Listed here are 11 crystals of space group R3 together with their band gaps. The calculations used AM05 as implemented in Quantum ESPRESSO. Geometries come from a prior relaxation with r2SCAN. The mean atomic mass follows directly from each formula and is not a result of the calculations. With AM05, calculated band gaps tend to fall below measured values.

| crystal | band gap (eV) | mean atomic mass (u) |
|---|---|---|
| Sc2GaInO6 | 3.233 | 37 |
| Hf3Si3N8 | 2.724 | 52 |
| Ga2BN3 | 2.574 | 32 |
| Ag6AsPO6 | 1.357 | 61 |
| Ga2InN3 | 0.784 | 49 |
| Ge7Te6Se | 0.463 | 97 |
| GaCuSi2O6 | 0.348 | 29 |
| Ni3PtSi4 | 0.000 | 60 |
| Co3PtSi4 | 0.000 | 61 |
| GaCuSn2O6 | 0.000 | 47 |
| GaCuSiSnO6 | 0.000 | 38 |

In this table, mean atomic mass and band gap show no clear relation.